Density of states near the Fermi level and Fermi velocity of crystals that contain copper

Below are density of states near the Fermi level and Fermi velocity of 7 crystals that contain copper. We calculated them with VASP 6.6.1 at the AM05 level. The crystal structures were relaxed beforehand with r2SCAN. Mean atomic masses were not calculated. They were taken from the formulas.

```
crystal            DOS within 0.2 eV of the Fermi level (states/eV per atom)  mean atomic mass (u)  mean Fermi velocity (×10⁵ m/s)
CuSbTe2 (R3m)                                                          0.426                 110.1                           3.963
Cu3Ir (Cmmm)                                                           0.558                  95.7                           5.071
CuSbSe2 (R3m)                                                          0.482                  85.8                           4.108
CuAg (P3m1)                                                            0.291                  85.7                          11.172
CuSbS2 (R3m)                                                           0.572                  62.4                           4.545
CuF (I4/mmm)                                                           0.630                  41.3                           1.842
CuF (zinc blende)                                                      1.339                  41.3                           0.906
```

Crystals with a higher density of states near the Fermi level mostly have a lower Fermi velocity. Compare Cu3Ir (density of states near the Fermi level 0.558 states/eV per atom, Fermi velocity 5.071 ×10⁵ m/s) with CuSbTe2 (density of states near the Fermi level 0.426 states/eV per atom, Fermi velocity 3.963 ×10⁵ m/s). Here the crystal with the higher density of states near the Fermi level has the higher Fermi velocity.